Minimum direct gaps across a set of crystals of space group I-4

For this report, 10 crystals of space group I-4 were studied. Their minimum direct gaps, as calculated with PBEsol in SIESTA 5.4.2, are shown in the table. A separate method, PBE, was used to relax the crystal structures before these calculations were made. It should be said that the mean atomic mass is taken from the formula and not from the calculations.

```json
[
  {"crystal": "HfSnTe4", "minimum direct gap (eV)": 0.53, "mean atomic mass (u)": 134.60},
  {"crystal": "Hf5GeN8", "minimum direct gap (eV)": 1.88, "mean atomic mass (u)": 76.94},
  {"crystal": "AlGa4As5", "minimum direct gap (eV)": 0.56, "mean atomic mass (u)": 68.05},
  {"crystal": "GeSn5N8", "minimum direct gap (eV)": 0.30, "mean atomic mass (u)": 55.59},
  {"crystal": "AlGa4P5", "minimum direct gap (eV)": 1.99, "mean atomic mass (u)": 46.07},
  {"crystal": "HfSi5N8", "minimum direct gap (eV)": 3.33, "mean atomic mass (u)": 30.78},
  {"crystal": "GaPO4", "minimum direct gap (eV)": 4.88, "mean atomic mass (u)": 27.45},
  {"crystal": "ZrSi5N8", "minimum direct gap (eV)": 3.26, "mean atomic mass (u)": 24.55},
  {"crystal": "Si5GeN8", "minimum direct gap (eV)": 3.65, "mean atomic mass (u)": 23.22},
  {"crystal": "TiSi5N8", "minimum direct gap (eV)": 2.63, "mean atomic mass (u)": 21.45}
]
```

The largest minimum direct gap is found for GaPO4 and the smallest for GeSn5N8, with values of 4.88 eV and 0.30 eV. On the whole, the mean atomic mass tends to be lower where the minimum direct gap is larger. GaPO4 departs from this tendency: its minimum direct gap is larger than that of TiSi5N8 (4.88 eV against 2.63 eV), yet its mean atomic mass is higher (27.45 u against 21.45 u). For TiSi5N8 2.63 eV, ZrSi5N8 3.26 eV, HfSi5N8 3.33 eV, where only one element is replaced by the next one down its group, the minimum direct gap goes up with each step.